The table lists the defect formation energy and gap between filled and empty levels of 12 sulfur vacancies, all calculated with PBE in SIESTA.

```
crystal     crystal structure                                               defect  defect formation energy (eV)  gap between filled and empty levels (eV)
MnS                    Cmc2_1                          S vacancy, cell of 31 atoms                         4.010                                      1.20
NbCu3Se3S                 R3m                          S vacancy, cell of 31 atoms                         3.888                                      1.20
Sc2ZnS4                spinel                          S vacancy, cell of 27 atoms                         3.873                                      0.88
Zn6SeS5                  P3m1            S vacancy (site 3 of 5), cell of 35 atoms                         3.753                                      1.87
Cd3CoS4                  Amm2  S vacancy (next to 2 Cd and 2 Co), cell of 31 atoms                         3.650                                      0.02
Hf2P2S                  P-3m1                          S vacancy, cell of 29 atoms                         3.365                                      0.00
RbHf2AlS5O               Amm2           S vacancy (next to 1 Al), cell of 29 atoms                         3.142                                      0.89
MgHgS2                  P-4m2                          S vacancy, cell of 31 atoms                         2.373                                      1.68
Si2TeS3                    C2            S vacancy (site 1 of 2), cell of 35 atoms                         2.135                                      1.92
PbS                 rock salt                          S vacancy, cell of 31 atoms                         0.990                                      0.00
NaS                     P-62m            S vacancy (site 2 of 2), cell of 35 atoms                         0.806                                      1.13
NaS2                    I-42d            S vacancy (2-fold site), cell of 23 atoms                        -0.475                                      1.41
```

In this table, the defect formation energy and the gap between filled and empty levels show no clear relation to each other.

All defects considered here are neutral, with energies given for atoms exchanged with the pure elements.